A computational survey of densities of states near the Fermi level in crystals that contain hafnium

The following table summarizes calculated densities of states near the Fermi level for 12 crystals that contain hafnium. The calculations employed optB86b-vdW as implemented in VASP 6.6.1. The crystal structures were relaxed beforehand with r2SCAN. The mean atomic mass requires no calculation and is obtained from the chemical formula.

\begin{tabular}{lrrr}
\hline
crystal & structure & mean atomic mass (u) & DOS within 0.2 eV of the Fermi level (states/eV per atom) \\
\hline
ZrHfN & Cmmm & 94.57 & 0.47 \\
HfRuWC & P-6m2 & 118.85 & 0.49 \\
HfTi2MoSi4 & Pmmm & 60.31 & 0.60 \\
HfTi2TaSi4 & Pmmm & 70.94 & 0.57 \\
HfTiSi2 & P2\_1/m & 70.63 & 0.28 \\
HfMoCN & P3m1 & 75.11 & 0.68 \\
HfTi3Si4 & Pm & 54.30 & 0.30 \\
Zr2HfNb2N5 & R3m & 61.68 & 0.36 \\
HfAlWC & P-6m2 & 100.33 & 0.55 \\
Hf2TiNiSi4 & Pm & 71.98 & 0.57 \\
Hf4CN2 & I4/mmm & 107.71 & 0.47 \\
HfTi2NbSi4 & Pmmm & 59.93 & 0.57 \\
\hline
\end{tabular}

The mean atomic mass and the density of states near the Fermi level do not appear to be correlated in any systematic way for these crystals. It should be borne in mind that such calculations do not indicate whether every crystal listed can be made. Some are known only on paper.